Formation energy, maximum atomic spin moment, degree of spin polarisation near the Fermi level and volume per atom of crystals that contain nickel, calculated values

The table below lists the formation energy, maximum atomic spin moment, degree of spin polarisation near the Fermi level and volume per atom of 14 crystals that contain nickel. I calculated all values with PBEsol in VASP 6.6.1.

```
crystal      structure  formation energy (eV/atom)  max. spin moment of an atom (μB)  degree of spin polarisation (%)  volume per atom (Å³)
CoNi2             C2/m                      0.0040                              1.65                               74                 10.37
NiIr             P-3m1                      0.0984                              0.05                                4                 12.53
CdNi2Ru        Heusler                      0.3192                              1.16                               57                 13.28
Fe2NiPt         I4/mmm                     -0.1442                              2.70                               37                 12.12
FeCoNi6          Fm-3m                     -0.0266                              2.81                               76                 10.49
LaCoNiGe2        I-4m2                     -0.6693                              0.90                               11                 16.80
MnCoNi3Pt3        P4mm                     -0.0850                              3.38                               49                 12.58
Co3NiSn2          Amm2                      0.0467                              0.92                               55                 13.31
FeNi4             C2/m                     -0.0286                              2.62                               72                 10.53
FeCoNi2           R-3m                      0.0120                              2.37                               63                 10.56
MnZnNiRh          Pmmm                     -0.1922                              3.41                               45                 12.49
Co6NiCu             Pm                      0.0599                              1.62                               73                 10.49
Co3Ni3Si2Ge         Pm                     -0.4049                              0.68                               33                 11.19
Mn2FeNi5          Pmmm                     -0.0312                              2.83                               22                 10.79
```

The degree of spin polarisation near the Fermi level and the volume per atom tend to move in opposite directions: where the degree of spin polarisation near the Fermi level is higher, the volume per atom is mostly smaller. Not every pair follows this. For CdNi2Ru the degree of spin polarisation near the Fermi level is 57 % and for Mn2FeNi5 it is 22 %, so CdNi2Ru has the higher degree of spin polarisation near the Fermi level, yet the volume per atom of CdNi2Ru, 13.28 Å³, is larger than that of Mn2FeNi5, 10.79 Å³. The same happens for Co3NiSn2 and Co3Ni3Si2Ge. Of the two, Co3NiSn2 has the higher degree of spin polarisation near the Fermi level (55 %, compared with 33 % for Co3Ni3Si2Ge), and still its volume per atom, 13.31 Å³, is larger than the 11.19 Å³ I get for Co3Ni3Si2Ge. Split into two groups, the table gives a mean volume per atom of 10.90 Å³ for the 5 crystals that contain iron and 12.56 Å³ for all others. Among these crystals, the volume per atom of LaCoNiGe2 is largest, at 16.80 Å³, while that of CoNi2 is smallest, at 10.37 Å³.